This table lists the electron–phonon coupling constant and Debye temperature of 10 crystals that contain nitrogen, calculated with PBEsol in the unnamed code.

| crystal | structure | electron–phonon coupling λ | elastic Debye temperature (K) |
|---|---|---|---|
| Ta3NbN2 | P3m1 | 0.527 | 428.1 |
| ZrMoN | P3m1 | 0.353 | 520.1 |
| Hf4CN3 | I4/mmm | 0.537 | 532.9 |
| ZrHfN2 | P4/mmm | 0.701 | 573.6 |
| ZrTaVN3 | P-6 | 0.439 | 607.0 |
| TiTa2N3 | Amm2 | 0.311 | 644.1 |
| TaMoN2 | Imm2 | 0.528 | 648.0 |
| HfNbMo2N4 | P2/m | 0.701 | 655.1 |
| Nb4WC2N3 | P-6m2 | 0.261 | 699.6 |
| Zr2TiN3 | P-3m1 | 0.689 | 736.2 |

A similar electron–phonon coupling constant does not imply a similar Debye temperature: ZrHfN2 (0.701, 573.6 K) and Zr2TiN3 (0.689, 736.2 K) are an example. Within the present data, the electron–phonon coupling constant gives little indication of the Debye temperature. The 3 crystals that contain hafnium have a mean electron–phonon coupling constant of 0.646, compared with 0.444 for the others.